### Volume per atom and density of crystals that contain niobium

We ran PET-OMat-S calculations in UPET on 11 crystals that contain niobium, and what you see in the table are the resulting volume per atom and density. The mean atomic mass isn't something we calculated. It follows directly from the formula. Some of these crystals exist only on paper, and calculations like these cannot tell us which of them can be made.

| crystal | mean atomic mass (u) | volume per atom (Å³) | density (g/cm³) |
|---|---|---|---|
| NbAl2 (fluorite) | 48.96 | 20.35 | 3.99 |
| Hf2Nb3 (Fmmm) | 127.14 | 19.75 | 10.69 |
| NbC (P3m1) | 52.46 | 14.40 | 6.05 |
| TaNbMoSi6 (P222_1) | 59.81 | 14.32 | 6.93 |
| HfNb2Pb3O9 (Cmmm) | 75.33 | 14.05 | 8.90 |
| NbVGa2Pb4O12 (I4/mmm) | 65.20 | 12.64 | 8.57 |
| Nb2Cu3O8 (P-1) | 38.80 | 12.12 | 5.32 |
| MgTaNbO6 (P-42_1m) | 43.79 | 11.83 | 6.15 |
| TaNbCN (Pmn2_1) | 74.97 | 11.32 | 11.00 |
| TaNbCN (Cm) | 74.97 | 11.32 | 11.00 |
| TiNb2Mo3N6 (P3m1) | 50.46 | 10.37 | 8.08 |

For the density, the 3 crystals that contain nitrogen give a mean of 10.03 g/cm³, and all the others a mean of 7.08 g/cm³. There's a tendency here. Where the mean atomic mass is higher, the density is usually higher as well. If you compare Hf2Nb3 with TaNbCN (Pmn2_1), it goes against the trend. Hf2Nb3 has the higher mean atomic mass (127.14 u against 74.97 u), and still its density (10.69 g/cm³) is lower than that of TaNbCN (Pmn2_1) (11.00 g/cm³). So the density follows from two numbers, the mean atomic mass and the volume per atom. Divide the first by the second, in u and Å³, and multiply by 1.6605 to get g/cm³.